This table holds 13 crystals that contain nitrogen. The longitudinal speed of sound, Debye temperature and refractive index shown for each were calculated with PBEsol in the unnamed plane-wave code.

<table>
<tr><th>crystal</th><th>structure</th><th>longitudinal speed of sound (km/s)</th><th>elastic Debye temperature (K)</th><th>long-wavelength refractive index</th></tr>
<tr><td>NaLi2Sc3N3Cl3</td><td>Cm</td><td>6.10</td><td>469.30</td><td>2.2</td></tr>
<tr><td>ZrZnN2</td><td>P3m1</td><td>6.97</td><td>533.35</td><td>3.0</td></tr>
<tr><td>Mg2GeSnN4</td><td>Pc</td><td>6.97</td><td>543.01</td><td>2.4</td></tr>
<tr><td>AgPN2</td><td>I-42d</td><td>6.98</td><td>543.29</td><td>2.5</td></tr>
<tr><td>YAlInN3</td><td>P3m1</td><td>7.01</td><td>558.46</td><td>2.9</td></tr>
<tr><td>ScGa5N6</td><td>P3m1</td><td>7.11</td><td>549.14</td><td>2.5</td></tr>
<tr><td>Ca2SiGeN4</td><td>I-4</td><td>7.43</td><td>582.98</td><td>2.3</td></tr>
<tr><td>YSc2Ga2N5</td><td>R-3m</td><td>7.45</td><td>586.95</td><td>3.1</td></tr>
<tr><td>Si3Ge2SnN8</td><td>Pm</td><td>7.50</td><td>595.93</td><td>2.2</td></tr>
<tr><td>Ca2LiMg2B3N6</td><td>Fmmm</td><td>7.59</td><td>586.75</td><td>2.2</td></tr>
<tr><td>Si4GeSnN8</td><td>Pm</td><td>8.54</td><td>646.97</td><td>2.2</td></tr>
<tr><td>ScAlN2</td><td>P3m1</td><td>8.61</td><td>629.50</td><td>2.4</td></tr>
<tr><td>Al2GaN3</td><td>Cmc2_1</td><td>9.06</td><td>777.12</td><td>2.2</td></tr>
</table>

The longitudinal speed of sound ranges from 6.10 km/s for NaLi2Sc3N3Cl3 up to 9.06 km/s for Al2GaN3. Crystals with a higher longitudinal speed of sound mostly have a higher Debye temperature as well. Among the exceptions I count ScGa5N6 and YAlInN3. Here the crystal with the higher longitudinal speed of sound, ScGa5N6 (7.11 km/s against 7.01 km/s), has the lower Debye temperature (549.14 K against 558.46 K).